Density, formation energy, volume per atom and density of states near the Fermi level of crystals of space group Cmmm

The density, formation energy, volume per atom and density of states near the Fermi level tabulated here were calculated for 9 crystals of space group Cmmm. The calculations used PBEsol and were run in the unnamed code.

| crystal | density (g/cm³) | formation energy (eV/atom) | volume per atom (Å³) | DOS within 0.2 eV of the Fermi level (states/eV per atom) |
|---|---|---|---|---|
| InWO4 | 8.341 | −1.8484 | 12.0 | 0.217 |
| Al3Ag5 | 8.049 | −0.0927 | 16.0 | 0.219 |
| GaIn3 | 7.265 | 0.0181 | 23.7 | 0.436 |
| YWO4 | 7.259 | −2.6569 | 12.8 | 0.424 |
| GaMoO4 | 6.100 | −1.9332 | 10.4 | 0.243 |
| ZrTi3N4 | 6.064 | −1.8802 | 10.0 | 0.420 |
| BiSbSe4 | 6.014 | 0.0392 | 29.8 | 0.750 |
| Ti2SiGe | 5.493 | −0.5793 | 14.8 | 0.611 |
| TiSiC | 4.223 | −0.1093 | 11.5 | 0.527 |

- The highest formation energy in the table belongs to BiSbSe4 (0.0392 eV/atom). The lowest formation energy belongs to YWO4 (−2.6569 eV/atom).
- Crystals with a higher formation energy tend, on the whole, to have a larger volume per atom as well.
- An exception is ZrTi3N4 compared with YWO4: although the formation energy of ZrTi3N4 is higher (−1.8802 eV/atom against −2.6569 eV/atom), its volume per atom is smaller (10.0 Å³ against 12.8 Å³).